**Crystals of four elements: transverse speed of sound, elastic constant C11, elastic constant C13 and elastic constant C12**

The following table collects the calculated transverse speed of sound, elastic constant C11, elastic constant C13 and elastic constant C12 of 13 crystals of four elements. The calculations were carried out in the unnamed plane-wave code at the r2SCAN level.

```
crystal      structure  transverse speed of sound (km/s)  C11 (GPa)  C13 (GPa)  C12 (GPa)
Zn2SiSnO6           R3                              4.18     424.26     141.35      178.5
Ti2NbC2N          I4mm                              5.86     566.09     135.10      172.8
ZrPtRuSi2        I-4m2                              3.29     335.35     130.54      150.0
Al6Co3PtRu2     P4/mmm                              3.74     306.20     136.51      142.6
ScAl2In3N6        P31m                              3.58     257.50     103.27      124.4
ZnCdSn2O4       P4/mmm                              2.22     175.63      97.91       99.1
SrSn2PbO6       P4/mmm                              3.54     313.29      96.50       96.6
Li2NbVO6           R-3                              5.09     301.13      94.21       58.8
ZnCu2GeSe4       I-42m                              2.33      92.94      55.77       55.3
ZnAl2SiAs4       I-42m                              3.33     118.96      55.87       53.8
Y3Sc2InAs6        P3m1                              2.93     150.28      52.93       46.2
Zn3TeSeS          P3m1                              2.39     102.28      35.07       44.5
CdHgTeSe          P3m1                              1.38      63.71      30.13       39.6
```

Crystals with a higher elastic constant C11 tend to have a higher transverse speed of sound as well. An exception is ZrPtRuSi2 compared with ScAl2In3N6. Although ZrPtRuSi2 has the higher elastic constant C11, 335.35 GPa against 257.50 GPa, its transverse speed of sound of 3.29 km/s is lower than the 3.58 km/s of ScAl2In3N6. The transverse speed of sound ranges from 1.38 km/s for CdHgTeSe to 5.86 km/s for Ti2NbC2N. A mean transverse speed of sound of 2.03 km/s is found for the 3 crystals that contain selenium, and one of 3.78 km/s for the rest.